# Table of formation energy and band gap for crystals that contain phosphorus

For 13 crystals that contain phosphorus, the formation energy and band gap were calculated with PBEsol, using ABINIT, and are collected in the following table. The mean atomic mass in the table was not calculated but follows from the formula of each crystal.

| crystal | mean atomic mass (u) | formation energy (eV/atom) | band gap (eV) |
|---|---|---|---|
| AlIn2AsP2 (I-4m2) | 65.58 | -0.299 | 0.8 |
| B4Sb2AsP (P3m1) | 49.08 | 0.186 | 0.2 |
| Sc3AlGa4P8 (Fmm2) | 43.03 | -0.570 | 1.0 |
| Ga3BP4 (P-43m) | 42.98 | -0.286 | 1.1 |
| Sn3P4 (P6_3/m) | 68.58 | 0.268 | 0.0 |
| AlGa3As2P2 (R3m) | 55.99 | -0.383 | 1.1 |
| Al2Ga2As3P (Amm2) | 56.14 | -0.396 | 1.1 |
| AlPN2 (P-4m2) | 21.49 | -0.185 | 0.0 |
| GaIn3SbP3 (Pmm2) | 78.61 | -0.164 | 0.0 |
| ScGaP2O8 (P-4) | 25.38 | -2.521 | 5.0 |
| BaSr3Mg2P3Cl3 (Cm) | 54.01 | -1.368 | 0.5 |
| Al2Ga2InP5 (R3m) | 46.31 | -0.413 | 1.1 |
| GaTlAsP (I-4m2) | 95.00 | -0.047 | 0.0 |

Where the band gap is larger, the formation energy is mostly lower. An exception is seen with Ga3BP4 and BaSr3Mg2P3Cl3: Ga3BP4 has the larger band gap (1.1 eV against 0.5 eV), yet its formation energy (-0.286 eV/atom) is higher than that of BaSr3Mg2P3Cl3 (-1.368 eV/atom). Of all crystals listed, Sn3P4 has the highest formation energy, at 0.268 eV/atom, and ScGaP2O8 the lowest, at -2.521 eV/atom.